The table lists lattice parameter c and mean nearest-neighbour distance for 9 crystals of space group P4/m that contain tungsten, calculated with PBEsol in VASP 6.6.1.

| crystal | c (Å) | mean nearest-neighbour distance (Å) |
|---|---|---|
| MnFeW4B4 | 3.159 | 2.13 |
| Li2ZrWO6 | 3.950 | 2.02 |
| Li2TiWO6 | 3.819 | 1.99 |
| Li2WGeO6 | 3.793 | 1.98 |
| Sr2NbWO6 | 3.995 | 2.14 |
| Ni8WMo | 3.509 | 2.50 |
| ReWS6 | 4.575 | 2.21 |
| Ga3W2 | 3.598 | 2.56 |
| Li2WPbO6 | 3.963 | 2.02 |

Lattice parameter c ranges from 3.159 Å for MnFeW4B4 to 4.575 Å for ReWS6. Between the lattice parameter c and the mean nearest-neighbour distance of these crystals no clear connection appears.

Some of these crystals exist only on paper. Calculations like these do not tell whether all of them can be made.